Computed lattice parameter a and minimum direct gap for crystals of space group P3_121 that contain oxygen

For 10 crystals of space group P3_121 that contain oxygen, we calculate the lattice parameter a and minimum direct gap with PBEsol, running the calculations in VASP 6.6.1, and collect the results in the table below. The mean atomic mass does not come from the calculations. It follows directly from the chemical formula.

| crystal | a (Å) | mean atomic mass (u) | minimum direct gap (eV) |
|---|---|---|---|
| HfO2 | 6.128 | 70 | 4.625 |
| BaHgO2 | 6.038 | 92 | 2.472 |
| In2O3 | 5.364 | 56 | 0.407 |
| InSbO4 | 5.228 | 50 | 1.743 |
| AlSbO4 | 5.192 | 35 | 2.666 |
| AlBiO4 | 5.129 | 50 | 1.233 |
| SrLi2SiO4 | 5.012 | 24 | 4.907 |
| GeO2 | 4.988 | 35 | 3.420 |
| InNO4 | 4.352 | 32 | 2.092 |
| B2O3 | 4.351 | 14 | 6.588 |

Between B2O3, at 4.351 Å, and HfO2, at 6.128 Å, lie the lattice parameters a of all the other crystals. Where the mean atomic mass is higher, the lattice parameter a tends to be larger too. The trend does not hold for BaHgO2 and HfO2. The mean atomic mass of BaHgO2 (92 u) exceeds that of HfO2 (70 u), while the lattice parameter a of BaHgO2 (6.038 Å) is smaller than the 6.128 Å of HfO2.